Listed below are the formation energy and mean nearest-neighbour distance of 11 crystals that contain niobium. All values were obtained from calculations with LDA in VASP 6.6.1. Some of the crystals considered here exist only on paper, and calculations of this kind give no indication of whether all of them can be made.

\begin{tabular}{lrrr}
\hline
crystal & structure & formation energy (eV/atom) & mean nearest-neighbour distance (Å) \\
\hline
NbCo2Ir & P4/mmm & -0.40 & 2.59 \\
NbAl5Co4 & P4/mmm & -0.61 & 2.46 \\
NbMoSi4 & Cmmm & -0.55 & 2.63 \\
La2TiNbO7 & Ama2 & -3.50 & 2.03 \\
Ti3Nb2N5 & R-3m & -1.89 & 2.11 \\
Ba2TiNbS6 & P-3m1 & -1.76 & 2.60 \\
TaNbW2Se8 & P-6m2 & -0.72 & 2.54 \\
Nb2O5 & Cmmm & -3.03 & 1.92 \\
Hf4Nb3 & Imm2 & 0.16 & 2.76 \\
Ta2NbGe6 & C222 & -0.36 & 2.64 \\
Hf2Nb3VN6 & P3m1 & -1.67 & 2.16 \\
\hline
\end{tabular}

For most entries, a larger mean nearest-neighbour distance is accompanied by a higher formation energy. Ba2TiNbS6 and NbAl5Co4 run against this tendency. Although Ba2TiNbS6 has the larger mean nearest-neighbour distance (2.60 Å, compared with 2.46 Å for NbAl5Co4), its formation energy of -1.76 eV/atom is lower than the -0.61 eV/atom of NbAl5Co4. Averaged over the 3 crystals that contain titanium, the formation energy is -2.38 eV/atom, and averaged over the others, -0.90 eV/atom.